### Results for crystals of three elements: degree of spin polarisation near the Fermi level and formation energy

Below are the degree of spin polarisation near the Fermi level and formation energy of 11 crystals of three elements. All values come from calculations with PBEsol in VASP 6.6.1.

| crystal | structure | degree of spin polarisation (%) | formation energy (eV/atom) |
|---|---|---|---|
| KFe2Sb2 | I4/mmm | 10.93 | -0.08 |
| Mn2PF | R-3m | 29.99 | -0.57 |
| Mn2AlAu | Pmmm | 46.29 | -0.05 |
| CaMnZn | P4/nmm | 46.84 | 0.11 |
| FeBiSe3 | R3m | 47.98 | -0.05 |
| Fe4SbAs | P4mm | 49.07 | 0.01 |
| MnCoPb | half-Heusler | 49.09 | 0.86 |
| NiAgO2 | P6_3/mmc | 60.93 | -0.66 |
| VRuO3 | R32 | 62.34 | -1.69 |
| Co2Ni2Cu | Immm | 71.82 | 0.04 |
| CoNi2Pd | Pmm2 | 78.38 | 0.08 |

The formation energy ranges from -1.69 eV/atom for VRuO3 to 0.86 eV/atom for MnCoPb. In this table, the formation energy and the degree of spin polarisation near the Fermi level show no clear relation to each other. Averaged over the 3 crystals that contain cobalt, the formation energy comes to 0.33 eV/atom, compared with -0.37 eV/atom for the rest.